Calculated values of lattice parameter a, lattice parameter b and band gap are reported here for 7 crystals of space group P1. They were obtained with VASP at the BEEF-vdW level.

```
crystal        a (Å)  b (Å)  band gap (eV)
ZrHf3O8         5.16  5.211            4.0
Ga2CuAgTe2SeS   5.97  6.121            0.2
Ta3VO10         4.88  5.573            1.9
TaV3O10         4.80  5.494            1.8
Hg2GeSnAsP3     5.98  6.018            0.0
ZnCu2GeTe2Se2   5.94  5.935            0.0
Zr3HfO8         5.18  5.240            3.8
```

In most cases, a crystal whose band gap is larger has a lattice parameter b that is smaller. Ga2CuAgTe2SeS and ZnCu2GeTe2Se2 provide a counterexample. The band gap of Ga2CuAgTe2SeS is larger (0.2 eV against 0.0 eV), but the lattice parameter b of Ga2CuAgTe2SeS is larger (6.121 Å against 5.935 Å). Of the crystals listed, 4 contain oxygen. Their band gap averages 2.9 eV, whereas the remaining crystals average 0.1 eV.